We calculated the band gap, volume per atom and effective electron mass of 11 crystals that contain selenium with r2SCAN, using VASP. The results are shown in the table below. We should keep in mind that the mean atomic mass is not a calculated result. It is simply read off from the formula.

| crystal | structure | band gap (eV) | volume per atom (Å³) | electron mass (mₑ) | mean atomic mass (u) |
|---|---|---|---|---|---|
| Zr2HfPb3Se9 | P3m1 | 0.4 | 29.87 | 0.83 | 112.9 |
| ZnCd2HgSe4 | P3m1 | 0.5 | 27.51 | 0.06 | 100.8 |
| AlHgAsSe | R3m | 0.7 | 25.68 | 0.07 | 95.4 |
| ZnCuAgSiSe4 | I-4 | 0.7 | 22.61 | 0.12 | 72.6 |
| ZnCd3TeSe2S | Pm | 0.9 | 27.74 | 0.11 | 90.0 |
| Zn2Pb6Se5S3 | Pm | 1.0 | 27.48 | 0.36 | 116.6 |
| Sr4Cu4Se2SOF4 | I4mm | 1.1 | 16.82 | 0.36 | 55.4 |
| SrSeS | Cmme | 1.3 | 29.03 | 0.79 | 66.2 |
| MgSc2Se4 | spinel | 1.5 | 24.93 | 0.50 | 61.4 |
| AlAg2BSe4 | I-4 | 1.8 | 21.81 | 0.16 | 71.2 |
| CaSe | rock salt | 2.5 | 26.24 | 0.40 | 59.5 |

Of all the crystals in the table, CaSe has the largest band gap, at 2.5 eV, and Zr2HfPb3Se9 has the smallest band gap, at 0.4 eV. As a rule, crystals with a higher mean atomic mass have a smaller band gap, though the rule does not hold in every case. We can see an exception when we compare AlAg2BSe4 with Sr4Cu4Se2SOF4. AlAg2BSe4 has the higher mean atomic mass (71.2 u against 55.4 u), and yet its band gap of 1.8 eV is larger than the 1.1 eV of Sr4Cu4Se2SOF4. We can split the table into two groups. The 4 crystals that contain zinc have an average band gap of 0.8 eV, and the other crystals average 1.3 eV.